**Electron affinity, surface energy and ionisation energy of films that contain antimony**

We calculated electron affinity, surface energy and ionisation energy for 9 films that contain antimony with PBEsol, using GPAW, and put the results in the table below.

```
crystal            crystal structure    film  electron affinity (eV)  surface energy (J/m²)  ionisation energy (eV)
Al2BSbAs2(100)                  Imm2   5.8 Å                     5.1                  0.873                   5.144
AlGaInSb3(11-20)                P3m1   6.7 Å                     4.7                  0.539                   4.745
AlGaSbAs(11-20)                 P3m1   6.2 Å                     4.7                  0.598                   5.083
AlIn2Sb2N(11-20)                P3m1   6.2 Å                     4.6                  0.334                   4.790
InBSb2(11-20)                   P3m1   8.1 Å                     4.3                  0.200                   4.446
CdSnSb2(11-20)                  P3m1   4.6 Å                     4.1                  0.331                   5.037
AlIn2Sb2As(11-20)               P3m1   8.9 Å                     4.0                  0.498                   4.842
CaMg2Sb2(0001)                 P-3m1  14.9 Å                     2.8                  0.585                   3.923
NaSb(001)                     P2_1/c  16.4 Å                     2.8                  0.232                   3.438
```

If you split off the 5 crystals that contain aluminium, their average electron affinity is 4.6 eV, compared with 3.5 eV for the others. There's a general trend here: the higher the ionisation energy, the larger the electron affinity, more or less. CdSnSb2(11-20) and AlGaInSb3(11-20) don't follow the trend. The ionisation energy of CdSnSb2(11-20) is 5.037 eV, that of AlGaInSb3(11-20) 4.745 eV, yet CdSnSb2(11-20) has the smaller electron affinity: 4.1 eV against 4.7 eV.